Values of minimum optical phonon frequency, maximum zone-centre phonon frequency without LO shift and mean nearest-neighbour distance in crystals of space group P-3m1 that contain sulfur

Below you will find 11 crystals of space group P-3m1 that contain sulfur, each with its minimum optical phonon frequency, maximum zone-centre phonon frequency without LO shift and mean nearest-neighbour distance as calculated in CP2K with LDA.

| crystal | min. optical phonon at Γ (cm⁻¹) | max. phonon at Γ, no LO shift (cm⁻¹) | mean nearest-neighbour distance (Å) |
|---|---|---|---|
| SnPb2Te2S | 12 | 183.52 | 3.024 |
| CdPb2Te2S | 50 | 189.55 | 2.954 |
| SbAs2Te2S | 45 | 205.10 | 2.830 |
| In2Se2S | -123 | 225.29 | 2.659 |
| Sn6SeS5 | 18 | 229.38 | 2.856 |
| TiSnS4 | 36 | 373.93 | 2.470 |
| ZrTiS4 | 42 | 376.06 | 2.460 |
| GeSeS | 28 | 381.20 | 2.467 |
| TiS2 | 191 | 393.08 | 2.382 |
| La2SO2 | 110 | 415.95 | 2.514 |
| Al2SeS | 23 | 481.22 | 2.363 |

On the whole, the maximum zone-centre phonon frequency without LO shift goes down as the mean nearest-neighbour distance goes up: where the mean nearest-neighbour distance is larger, the maximum zone-centre phonon frequency without LO shift is mostly lower. The tendency does not hold for La2SO2 and ZrTiS4. Although La2SO2 has a larger mean nearest-neighbour distance (2.514 Å against 2.460 Å), its maximum zone-centre phonon frequency without LO shift (415.95 cm⁻¹) is higher than that of ZrTiS4 (376.06 cm⁻¹). SnPb2Te2S has the largest mean nearest-neighbour distance in the table, at 3.024 Å. The smallest mean nearest-neighbour distance belongs to Al2SeS, at 2.363 Å.

One point about the table: the negative entries are imaginary frequencies, written with a minus sign. If any are present, the structure is not stable in its current form.